## Outward shift of the neighbours, defect formation energy and maximum shift of a host atom of oxygen vacancies in crystals that contain oxygen

For this part of the report, 9 oxygen vacancies in crystals that contain oxygen were calculated with MACE-MPA-0 in MACE, and their outward shift of the neighbours, defect formation energy and maximum shift of a host atom are given in the table.

| crystal | crystal structure | defect | mean outward shift of neighbours (Å) | defect formation energy (eV) | max. shift of a host atom (Å) |
|---|---|---|---|---|---|
| HfSnO4 | F-43m | O vacancy, cell of 23 atoms | -0.327 | 4.23 | 0.484 |
| BeO | wurtzite | O vacancy, cell of 35 atoms | 0.280 | 2.20 | 0.359 |
| KBrO3 | R3m | O vacancy, cell of 44 atoms | -0.182 | 1.00 | 0.336 |
| Mg2Zn3O5 | Imm2 | O vacancy (site 2 of 3), cell of 29 atoms | -0.147 | 5.30 | 0.314 |
| Mg5CdO6 | C2/m | O vacancy (next to 2 Cd and 4 Mg), cell of 23 atoms | -0.026 | 4.92 | 0.303 |
| ZrTiO4 | P2_1/m | O vacancy (site 3 of 4), cell of 23 atoms | 0.143 | 5.36 | 0.271 |
| Sr3Ti2NbO9 | P4/mmm | O vacancy (site 3 of 4), cell of 29 atoms | -0.029 | 5.86 | 0.106 |
| LiAlO2 | R-3m | O vacancy, cell of 27 atoms | 0.017 | 8.03 | 0.103 |
| Zr4Al2CO | P-3m1 | O vacancy, cell of 31 atoms | -0.032 | 4.37 | 0.081 |

When the crystals were compared, those with a higher defect formation energy mostly had a smaller maximum shift of a host atom. The trend was broken by the O vacancy in ZrTiO4 and the O vacancy in Zr4Al2CO: although the defect formation energy of the O vacancy in ZrTiO4 (5.36 eV) was higher than that of the O vacancy in Zr4Al2CO (4.37 eV), its maximum shift of a host atom (0.271 Å) was larger than that of the O vacancy in Zr4Al2CO (0.081 Å). A second departure from the tendency appeared for the O vacancy in HfSnO4 against the O vacancy in KBrO3. The higher defect formation energy belonged to the O vacancy in HfSnO4 (4.23 eV, compared with 1.00 eV for the O vacancy in KBrO3), but the maximum shift of a host atom we calculated for the O vacancy in HfSnO4 (0.484 Å) is larger than that for the O vacancy in KBrO3 (0.336 Å).